The table lists the substitution energy and distance to the site's neighbours of 15 point defects in crystals that contain boron, calculated with SevenNet-0 in SevenNet 0.13.0.

```
crystal     crystal structure                                                               defect  substitution energy (eV)  mean distance to neighbours (Å)
BN                          –                                    Ge-doped, sheet, cell of 32 atoms                     7.024                             2.11
ZrB2                   P6/mmm                                           Cl-doped, cell of 24 atoms                     4.320                             1.92
AlB2N3                   Imm2                                            C-doped, cell of 30 atoms                     3.536                             1.59
ScB3O6                     C2                                           Mg-doped, cell of 40 atoms                     3.315                             2.24
KBe2BO3F2                 R32                                           Si-doped, cell of 36 atoms                     1.853                             1.63
TiB                      Pnma                                           Sc-doped, cell of 32 atoms                     0.876                             2.44
Al5BP2N4                 P3m1                                           As-doped, cell of 48 atoms                     0.747                             2.11
AlIn3B2Sb6               C222                                           Si-doped, cell of 24 atoms                     0.385                             2.05
Fe2B                   I4/mcm                                           Ni-doped, cell of 24 atoms                     0.367                             2.49
RuB2                     Pmmn                                           Co-doped, cell of 24 atoms                     0.155                             2.14
ThTiB4                   Cmmm                                           Lu-doped, cell of 24 atoms                    -0.136                             2.86
ThReB4                   Cmmm                                            W-doped, cell of 24 atoms                    -0.270                             2.44
BAs                         –                                    Ge-doped, sheet, cell of 32 atoms                    -0.883                             2.53
ScBSe3                  I-4m2  Ge-doped, −1.5% biaxial strain in the (001) plane, cell of 25 atoms                    -1.221                             2.58
Hf4BC3                  Pm-3m                                            O-doped, cell of 32 atoms                    -5.197                             2.32
```

Where the substitution energy is higher, the distance to the site's neighbours is usually smaller. The tendency fails for Mg-doped ScB3O6 and Si-doped AlIn3B2Sb6. Although Mg-doped ScB3O6 has the higher substitution energy, 3.315 eV against 0.385 eV, its distance to the site's neighbours of 2.24 Å is larger than the 2.05 Å of Si-doped AlIn3B2Sb6. The largest distance to the site's neighbours in the table belongs to Lu-doped ThTiB4, at 2.86 Å, and the smallest to C-doped AlB2N3, at 1.59 Å.